Table of mean nearest-neighbour distance and density for crystals that contain nitrogen

The table below lists the mean nearest-neighbour distance and density of 11 crystals that contain nitrogen, all of which I calculated with MS0 in VASP 6.6.1.

```
crystal  structure  mean nearest-neighbour distance (Å)  density (g/cm³)
HfTiN2O       I4mm                                 1.93             5.75
TaMoN2         P-6                                 2.06            11.43
SiCN2       Pmn2_1                                 1.54             3.16
AgPN2        I-42d                                 1.83             6.31
CaTaNO2       P4mm                                 2.02             6.53
Ti2N2O      Cmc2_1                                 1.85             2.82
SiN           Pnnm                                 1.74             2.80
SrTaNO2       P4mm                                 2.08             7.63
CN            Pnnm                                 1.43             3.52
Zr2N2O      I4/mmm                                 2.04             4.24
TaWN2          P-6                                 2.06            14.66
```

A higher density mostly goes with a larger mean nearest-neighbour distance in this table. The tendency does not hold for AgPN2 and Zr2N2O: with 6.31 g/cm³ the density of AgPN2 is higher than the 4.24 g/cm³ of Zr2N2O, while the mean nearest-neighbour distance of AgPN2, 1.83 Å, is smaller than that of Zr2N2O, 2.04 Å. Likewise, CN runs against the tendency when set beside Ti2N2O: its density is higher (3.52 g/cm³ against 2.82 g/cm³), while its mean nearest-neighbour distance is smaller (1.43 Å against 1.85 Å). The density ranges from 2.80 g/cm³ for SiN to 14.66 g/cm³ for TaWN2.